This table holds calculated values of the band gaps for 15 crystals of four elements, obtained with r2SCAN+D3(BJ) in VASP. The crystal structures come from an earlier relaxation with r2SCAN. The mean atomic mass is given by the formula and is not a calculated result.

<table>
<tr><th>crystal</th><th>mean atomic mass (u)</th><th>band gap (eV)</th></tr>
<tr><td>Al6SbAs2P3 (Cm)</td><td>44</td><td>1.02</td></tr>
<tr><td>SrCaSn2O6 (Imm2)</td><td>46</td><td>2.71</td></tr>
<tr><td>NaAsIN (R3m)</td><td>60</td><td>0.47</td></tr>
<tr><td>Ga6SbAs2P3 (Cm)</td><td>65</td><td>0.77</td></tr>
<tr><td>Cu2HgGeS4 (I-42m)</td><td>66</td><td>0.33</td></tr>
<tr><td>Ga3InAs2P2 (Cm)</td><td>67</td><td>1.15</td></tr>
<tr><td>AlIn2SbN2 (P3m1)</td><td>68</td><td>0.00</td></tr>
<tr><td>Mg4PbSb2P2 (P4/mmm)</td><td>68</td><td>0.00</td></tr>
<tr><td>Ga3SbAs2P2 (Cm)</td><td>68</td><td>0.00</td></tr>
<tr><td>AlGaSbAs (R3m)</td><td>73</td><td>0.80</td></tr>
<tr><td>GaCu2AgSe4 (I-42m)</td><td>78</td><td>0.00</td></tr>
<tr><td>CdCu2GeSe4 (I-42m)</td><td>79</td><td>0.16</td></tr>
<tr><td>AlCd2AgSe4 (Amm2)</td><td>84</td><td>0.00</td></tr>
<tr><td>Al2Ga3In5Sb10 (Pm)</td><td>103</td><td>0.25</td></tr>
<tr><td>In7Cu2Ag2Au (P2)</td><td>112</td><td>0.00</td></tr>
</table>

The mean atomic mass hardly separates Ga3InAs2P2 (67 u) from Ga3SbAs2P2 (68 u), yet their band gap does: 1.15 eV against 0.00 eV. The table shows a general tendency for the band gap to decrease as the mean atomic mass increases, although not in every case. The tendency does not hold for Al2Ga3In5Sb10 and AlIn2SbN2. With 103 u against 68 u, Al2Ga3In5Sb10 has the higher mean atomic mass, yet its band gap is larger: 0.25 eV against 0.00 eV. Another exception appears with CdCu2GeSe4 and Mg4PbSb2P2. The mean atomic mass of CdCu2GeSe4 is higher, 79 u compared with 68 u for Mg4PbSb2P2, but its band gap (0.16 eV) is larger than that of Mg4PbSb2P2 (0.00 eV). The mean band gap is 0.00 eV among the 3 crystals that contain silver and 0.64 eV among the others.